C-axis lattice thermal conductivity at 300 K and minimum optical phonon frequency, computed for crystals that contain gallium

Calculations with PBEsol in the unnamed code gave the c-axis lattice thermal conductivity at 300 K and minimum optical phonon frequency of 7 crystals that contain gallium shown in the table.

| crystal | structure | c-axis lattice thermal conductivity at 300 K (W/(m K)) | min. optical phonon at Γ (cm⁻¹) |
|---|---|---|---|
| Ga4B2Sb3As3 | P3m1 | 5.49 | 32.39 |
| Ga3In2N5 | I-4m2 | 46.86 | 85.33 |
| GaIn6Sb7 | R3m | 8.13 | 20.06 |
| Ga7As6P | R3m | 25.31 | 35.09 |
| GaAlP2 | I-42d | 39.61 | 109.22 |
| AlGaIn2As4 | R3m | 12.53 | 36.76 |
| AlGaSbP | P3m1 | 19.84 | 60.33 |

In most cases, the higher the c-axis lattice thermal conductivity at 300 K, the higher the minimum optical phonon frequency. Ga3In2N5 departs from the tendency relative to GaAlP2: c-axis lattice thermal conductivity at 300 K 46.86 W/(m K) against 39.61 W/(m K), minimum optical phonon frequency 85.33 cm⁻¹ against 109.22 cm⁻¹. Its minimum optical phonon frequency is thus lower although its c-axis lattice thermal conductivity at 300 K is higher. For the 3 entries that contain arsenic, the mean minimum optical phonon frequency is 34.75 cm⁻¹. It is 68.73 cm⁻¹ for all other entries. Among the crystals listed, minimum optical phonon frequency is highest for GaAlP2 and lowest for GaIn6Sb7, with 109.22 cm⁻¹ and 20.06 cm⁻¹ respectively.